## Results for crystals that contain zinc: mean nearest-neighbour distance and density

This section reports mean nearest-neighbour distance and density of 7 crystals that contain zinc, computed with HSE06+D3(BJ) in the unnamed code. Calculations of this type do not show that all of these crystals can be made. Some have not been made and exist only on paper.

| crystal | structure | mean nearest-neighbour distance (Å) | density (g/cm³) |
|---|---|---|---|
| ZnGeSe3 | R-3 | 2.404 | 5.862 |
| ZnH6C2 | P2_1/c | 1.185 | 1.810 |
| ZnH10C10N2F4 | P2_1/c | 1.224 | 1.882 |
| ZnSiSe3 | R-3 | 2.382 | 5.447 |
| Zn2SiGeSe6 | R3 | 2.395 | 5.665 |
| ZnO | rock salt | 2.118 | 7.112 |
| ZnH10C10Br4N2 | P2_1/c | 1.336 | 2.470 |

In general, the mean nearest-neighbour distance is larger where the density is higher. The relation is a tendency, not a rule. ZnO and Zn2SiGeSe6 do not follow this tendency. ZnO has the higher density (7.112 g/cm³ against 5.665 g/cm³), but its mean nearest-neighbour distance (2.118 Å) is smaller than that of Zn2SiGeSe6 (2.395 Å). A mean density of 2.054 g/cm³ is found for the 3 crystals that contain carbon, and one of 6.021 g/cm³ for the rest.